Table of minimum direct gaps: crystals that contain boron

Calculations with HSE06 in VASP give the minimum direct gaps of the 6 crystals that contain boron collected in the table. The geometries were not relaxed with the method used here but beforehand with r2SCAN. The mean atomic mass is not a result of the calculations. It follows directly from the chemical formula.

| crystal | mean atomic mass (u) | minimum direct gap (eV) |
|---|---|---|
| BN (zinc blende) | 12 | 10.60 |
| AlB2N3 (Cc) | 15 | 4.79 |
| Mg3BN3 (P4/mmm) | 18 | 1.50 |
| BP (zinc blende) | 21 | 4.36 |
| Ga3B2P4N (R3m) | 37 | 0.47 |
| BAs (zinc blende) | 43 | 4.13 |

On the whole, the mean atomic mass is lower where the minimum direct gap is larger, though the tendency is not without exceptions. The tendency has exceptions. One is BP, which has a larger minimum direct gap than Mg3BN3 (4.36 eV against 1.50 eV) but a mean atomic mass of 21 u, higher than the 18 u of Mg3BN3.